Crystals that contain tantalum: calculated formation energy and volume per atom

In the table, calculated values of the formation energy and volume per atom are given for 14 crystals that contain tantalum. The calculations were performed with SIESTA at the PBE level.

```
crystal,structure,formation energy (eV/atom),volume per atom (Å³)
TaZn2,cubic Laves,-0.1519,14.79
ZrTaW2Si8,C222,-0.3467,14.74
Mg2TaBiN4,I-4m2,-0.5258,12.63
Ta2Nb3C5,P-6m2,-0.2439,11.66
TiTa2CrO8,Imm2,-2.8203,11.29
LiTaO3,Pnma,-2.7383,10.67
Ti2Ta3C5,C2/m,-0.8509,10.87
TaMo2N3,R32,-0.8010,10.49
TaPb2BiO6,Amm2,-1.7779,17.77
TiTaNb5N7,Cm,-1.2946,10.73
Ti4TaC5,R-3m,-0.9088,10.44
LaTaO4,P-4m2,-2.9559,12.76
TiTa2VO8,Imm2,-2.8931,11.37
Cs2NaTaS4,Fddd,-1.4234,36.68
```

The volume per atom and the formation energy appear to be unrelated within this set. Although LiTaO3 and Ti2Ta3C5 have almost equal volumes per atom (10.67 Å³ and 10.87 Å³), a clear difference in the formation energy is found, with -2.7383 eV/atom against -0.8509 eV/atom. For the 5 entries that contain oxygen, the formation energy averages -2.6371 eV/atom. The remaining entries average -0.7274 eV/atom. The extremes of the formation energy are given by TaZn2 with -0.1519 eV/atom at the upper end and by LaTaO4 with -2.9559 eV/atom at the lower end. The volumes from PBE usually exceed the measured values slightly. The densities are therefore slightly too low.